For 12 point defects in crystals that contain sulfur, change in volume per atom and distance to the site's neighbours were computed using PBE in CP2K, and the results are collected below.

| crystal | crystal structure | defect | change in volume (%) | mean distance to neighbours (Å) |
|---|---|---|---|---|
| Pb3TeS2 | P-3m1 | Se-doped, cell of 24 atoms | -1.294 | 3.1579 |
| Zn4Te2SeS | Amm2 | 6.25% Cu | -0.850 | 2.5142 |
| PbS | rock salt | In-doped, cell of 32 atoms | -0.841 | 2.9282 |
| ReMoTe2S2 | Imm2 | 12.5% P | 0.004 | 2.3792 |
| ScS | Immm | 6.25% Zr, −0.75% biaxial strain in the (110) plane | 0.072 | 2.6125 |
| ReTeS | F-43m | 12.5% As | 0.099 | 2.4989 |
| SnS2 | Fd-3m | Bi-doped, cell of 24 atoms | 1.904 | 2.7731 |
| WSBr | F-43m | 25% Te | 2.813 | 2.8255 |
| OsS2 | Pa-3 | 12.5% Ta | 2.888 | 2.4509 |
| KYS2 | R-3m | 25% As | 3.046 | 2.9978 |
| Ag4SO | P-43m | F-doped, cell of 24 atoms | 3.118 | 2.2858 |
| PtSnS | P2_13 | 25% I | 8.069 | 2.7914 |

Between Se-doped Pb3TeS2 (-1.294 %) and PtSnS with 25% I (8.069 %) lies the whole spread of change in volume per atom in this table. Within this set, the distance to the site's neighbours cannot be read off from the change in volume per atom. Mean change in volume per atom: -0.510 % for the 4 crystals that contain tellurium, 2.634 % for all others.